The table lists work function and density of states near the Fermi level for 18 films with (010) faces, calculated with PBE in GPAW 26.7.0.

| crystal | crystal structure | film | work function (eV) | DOS within 0.2 eV of the Fermi level (states/eV per atom) |
|---|---|---|---|---|
| Hf5NbC6(010) | C2/m | 14.7 Å | 3.36 | 0.3 |
| TiSi(010) | Cmmm | 12.5 Å | 3.56 | 0.7 |
| ZrGa2(010) | Cmmm | 13.0 Å | 3.86 | 0.4 |
| TiNbB2(010) | Amm2 | 4.9 Å | 3.90 | 1.0 |
| Ta2WMoSi8(010) | Cmm2 | 8.0 Å | 4.29 | 0.5 |
| ScNbSi4(010) | Amm2 | 3.6 Å | 4.32 | 0.5 |
| VNiPt(010) | Imm2 | 5.5 Å | 4.48 | 1.7 |
| CrFeTe2(010) | Imm2 | 11.4 Å | 4.53 | 0.7 |
| NbMo(010) | Cmmm | 6.9 Å | 4.60 | 1.1 |
| NiPdGe2(010) | P2_1/m | 3.6 Å | 4.60 | 0.6 |
| CoNiSiGe(010) | P2_1/m | 6.5 Å | 4.62 | 0.7 |
| Nb5V2Mn3(010) | – | 11 Å, V at the surface | 4.62 | 1.1 |
| WMoSi2Ge2(010) | Cm | 9.8 Å | 4.75 | 0.6 |
| TiRe(010) | Cmmm | 13.7 Å | 4.77 | 1.2 |
| TaVP2(010) | Imm2 | 8.2 Å | 4.79 | 0.7 |
| W5Mo(010) | Cmmm | 20.2 Å | 4.84 | 0.6 |
| FeCo(010) | Cmmm | 16.2 Å | 4.88 | 0.9 |
| WP2(010) | Cmc2_1 | 16.8 Å | 4.92 | 0.3 |

There is no evident relation between the work function and the density of states near the Fermi level among the crystals listed. For FeCo(010) and WP2(010), the work function is nearly equal (4.88 eV, 4.92 eV), whereas the density of states near the Fermi level is clearly not (0.9 states/eV per atom, 0.3 states/eV per atom). The work function ranges from 3.36 eV for Hf5NbC6(010) to 4.92 eV for WP2(010).